Computed values of effective electron mass and effective hole mass for crystals of four elements

I used VASP with SCAN to calculate the effective electron mass and effective hole mass of 12 crystals of four elements. The table collects the results. The crystal structures come from an earlier relaxation with PBEsol. The mean atomic mass in the table is not a calculated result. It follows from the formula.

```json
[
  {"crystal": "TaNbB2O8 (I-4m2)", "electron mass (mₑ)": 4.45, "mean atomic mass (u)": 35.3, "hole mass (mₑ)": 1.84},
  {"crystal": "HfSnPb2O6 (P4mm)", "electron mass (mₑ)": 0.34, "mean atomic mass (u)": 80.8, "hole mass (mₑ)": 0.68},
  {"crystal": "CsLaAu4O8 (I-4)", "electron mass (mₑ)": 1.47, "mean atomic mass (u)": 84.8, "hole mass (mₑ)": 4.12},
  {"crystal": "KTiBiO4 (P4/nmm)", "electron mass (mₑ)": 0.91, "mean atomic mass (u)": 51.4, "hole mass (mₑ)": 0.95},
  {"crystal": "LiSn2BiO6 (R3)", "electron mass (mₑ)": 0.84, "mean atomic mass (u)": 54.9, "hole mass (mₑ)": 1.77},
  {"crystal": "SiGeSn2O8 (Cmm2)", "electron mass (mₑ)": 0.25, "mean atomic mass (u)": 38.8, "hole mass (mₑ)": 1.54},
  {"crystal": "HfSnPb2O6 (R3m)", "electron mass (mₑ)": 0.35, "mean atomic mass (u)": 80.8, "hole mass (mₑ)": 0.85},
  {"crystal": "Ba2HfTiO6 (P4/mmm)", "electron mass (mₑ)": 0.68, "mean atomic mass (u)": 59.7, "hole mass (mₑ)": 1.23},
  {"crystal": "Mg2TiGeO6 (R3)", "electron mass (mₑ)": 1.51, "mean atomic mass (u)": 26.5, "hole mass (mₑ)": 1.57},
  {"crystal": "TiSnPb2O6 (P4/mmm)", "electron mass (mₑ)": 0.30, "mean atomic mass (u)": 67.7, "hole mass (mₑ)": 0.52},
  {"crystal": "ScGaInN3 (P3m1)", "electron mass (mₑ)": 0.40, "mean atomic mass (u)": 45.3, "hole mass (mₑ)": 0.65},
  {"crystal": "SrHfCO (P3m1)", "electron mass (mₑ)": 0.44, "mean atomic mass (u)": 73.5, "hole mass (mₑ)": 1.45}
]
```

Of the crystals listed, TaNbB2O8 has the largest effective electron mass (4.45 mₑ) and SiGeSn2O8 the smallest effective electron mass (0.25 mₑ). In most pairs of crystals, the one with the larger effective electron mass also has the larger effective hole mass. One deviation concerns ScGaInN3 and SiGeSn2O8: with 0.40 mₑ against 0.25 mₑ, ScGaInN3 has the larger effective electron mass, yet its effective hole mass, 0.65 mₑ, is smaller than the 1.54 mₑ of SiGeSn2O8. The same break occurs between KTiBiO4 and SrHfCO, too. In my data KTiBiO4 has an effective electron mass of 0.91 mₑ and SrHfCO one of 0.44 mₑ, so the effective electron mass of KTiBiO4 is larger. Even so, the effective hole mass of KTiBiO4 comes out at 0.95 mₑ, which is smaller than the 1.45 mₑ of SrHfCO.